The table covers 15 crystals of four elements. Its columns give the density and mean nearest-neighbour distance, computed with PBE in VASP 6.6.1. Bear in mind that the mean atomic mass is not a computed value. The formula fixes it.

| crystal | density (g/cm³) | mean atomic mass (u) | mean nearest-neighbour distance (Å) |
|---|---|---|---|
| InCuTeS (I2_12_12_1) | 5.3 | 85 | 2.472 |
| Al3GaIn4Se12 (R3) | 5.4 | 78 | 2.590 |
| La2Be3AsP3 (P-6m2) | 3.8 | 53 | 2.340 |
| Sr2ScS3F (I4mm) | 3.2 | 48 | 2.452 |
| Na2ZnHgAs2 (P-4m2) | 5.6 | 77 | 2.853 |
| CaLaFe2O6 (Fm-3m) | 5.7 | 39 | 2.070 |
| ZnFeSeS (Cm) | 4.6 | 58 | 2.352 |
| AlGa4InSb6 (P3m1) | 5.1 | 96 | 2.713 |
| MgMnNi4Sn2 (P4/mmm) | 8.0 | 69 | 2.631 |
| NbCr4MoC6 (P-6m2) | 7.0 | 39 | 2.080 |
| Li3NbGa3O8 (R-3m) | 4.7 | 30 | 2.079 |
| W2SiGeO8 (C2/m) | 8.2 | 50 | 1.856 |
| PdPtSiGe (P2_1/m) | 10.4 | 101 | 2.468 |
| NaGaSi2O6 (C2/c) | 3.7 | 24 | 1.741 |
| LiMoP2O8 (P2_1/c) | 3.3 | 24 | 1.593 |

Crystals with a larger mean nearest-neighbour distance tend to have a higher mean atomic mass as well. The rule is not strict. Na2ZnHgAs2 and PdPtSiGe break the pattern. With 2.853 Å against 2.468 Å, Na2ZnHgAs2 has the larger mean nearest-neighbour distance. Its mean atomic mass of 77 u is lower than the 101 u of PdPtSiGe. Sr2ScS3F and PdPtSiGe have almost the same mean nearest-neighbour distance: 2.452 Å and 2.468 Å. Their mean atomic mass differs clearly, 48 u against 101 u. Whether each crystal can be made is not shown by these calculations. Some exist only on paper.